The table lists the change in volume per atom and distance to the site's neighbours of 11 point defects in crystals that contain niobium, calculated with PET-OMAD-S in UPET.

| crystal | crystal structure | defect | change in volume (%) | mean distance to neighbours (Å) |
|---|---|---|---|---|
| NbSnS2 | P6_3/mmc | 6.25% O | -1.541 | 2.109 |
| Ta2Nb4C3 | Cm | Mo-doped, cell of 27 atoms | -0.728 | 2.151 |
| Ta2Nb3VN6 | P3m1 | 5.56% O | 0.133 | 2.185 |
| HfTa2NbN4 | P-6m2 | W-doped, cell of 32 atoms | -0.816 | 2.189 |
| NbVN2 | P-6m2 | 11.1% Zr | 0.703 | 2.232 |
| TaNb4N5 | Amm2 | 12.5% Zr | 1.188 | 2.260 |
| HfTaNb2C4 | P4/mmm | Sn-doped, cell of 32 atoms | 1.232 | 2.289 |
| Ti3Nb2N5 | I4/mmm | 20% P | 15.167 | 2.501 |
| NbP | I4_1md | Se-doped, −2% biaxial strain in the (001) plane, cell of 36 atoms | 0.356 | 2.555 |
| ZrTi3NbN5 | I4mm | 20% S | 13.866 | 2.563 |
| NbAs | I4_1md | 5.56% Zr | 0.793 | 2.657 |

As a tendency, the distance to the site's neighbours increases with the change in volume per atom, so crystals with a larger change in volume per atom mostly show a larger distance to the site's neighbours. The tendency does not hold for TaNb4N5 with 12.5% Zr and Se-doped NbP. Although the change in volume per atom of TaNb4N5 with 12.5% Zr is larger (1.188 % against 0.356 %), its distance to the site's neighbours is smaller (2.260 Å against 2.555 Å). Among these crystals, the change in volume per atom is largest for Ti3Nb2N5 with 20% P (15.167 %) and smallest for NbSnS2 with 6.25% O (-1.541 %).